# Calculated lattice parameter a, formation energy and band gap: crystals of space group P4/nbm

11 crystals of space group P4/nbm, lattice parameter a, formation energy and band gap. All values calculated with PBE in VASP. Measured band gaps are usually larger than those from PBE.

| crystal | a (Å) | formation energy (eV/atom) | band gap (eV) |
|---|---|---|---|
| AuBi4 | 6.901 | 0.037 | 0.0 |
| NiBi4 | 6.589 | 0.035 | 0.0 |
| PtBi4 | 6.722 | -0.113 | 0.0 |
| Hf4AlGa | 6.766 | -0.336 | 0.0 |
| GeCO4 | 4.959 | -0.637 | 0.0 |
| PbCO4 | 5.702 | -0.771 | 0.0 |
| SnCO4 | 5.118 | -0.939 | 0.0 |
| LaAl2BiO6 | 5.376 | -2.683 | 2.9 |
| ZrNbO4 | 5.156 | -2.884 | 0.0 |
| HfTiO4 | 5.090 | -3.263 | 2.9 |
| ZrHfO4 | 5.134 | -3.454 | 3.8 |

Lattice parameter a and formation energy tend to rise together: where lattice parameter a is larger, formation energy is mostly higher. One exception: ZrNbO4, with lattice parameter a 5.156 Å, has a formation energy of -2.884 eV/atom, while GeCO4, with lattice parameter a 4.959 Å, has -0.637 eV/atom. So ZrNbO4 has the larger lattice parameter a but its formation energy is lower.